**Films that contain cadmium: electron affinity, ionisation energy and minimum direct gap**

Calculations with PBEsol in SIESTA provide the electron affinity, ionisation energy and minimum direct gap of 9 films that contain cadmium, which are given in the table below. The calculations use structures that had previously been relaxed with r2SCAN.

```
crystal           crystal structure    film  electron affinity (eV)  ionisation energy (eV)  minimum direct gap (eV)
Cd5TeSe2S2(100)               I-4m2   6.5 Å                    4.01                    5.37                     1.36
CdBiS2Br(100)                  C2/m  13.3 Å                    4.21                    5.03                     0.89
Cd3TeSe2(110)                Cmc2_1  13.0 Å                    4.32                    5.63                     1.31
Cd5SeS4(11-20)                  R3m   4.2 Å                    3.70                    6.02                     2.32
HgCdTe2(110)                 Pmc2_1  11.9 Å                    4.15                    5.10                     0.95
Cs4CdAsP(11-20)                 R3m  15.5 Å                    1.27                    1.76                     0.56
CdHgTeS(11-20)                  R3m   4.4 Å                    3.55                    5.55                     1.99
Zn2CdHg2Te5(010)               Imm2   4.5 Å                    3.21                    5.12                     1.91
Cd4Te2SeS(11-20)                R3m   6.6 Å                    3.88                    5.52                     1.65
```

On the whole, the crystals with the higher ionisation energy are also those with the larger minimum direct gap. Cd3TeSe2(110) and Zn2CdHg2Te5(010) form an exception: with ionisation energy values of 5.63 eV and 5.12 eV, the minimum direct gap of Cd3TeSe2(110) (1.31 eV) is smaller than that of Zn2CdHg2Te5(010) (1.91 eV). The largest minimum direct gap is found for Cd5SeS4(11-20) and the smallest for Cs4CdAsP(11-20).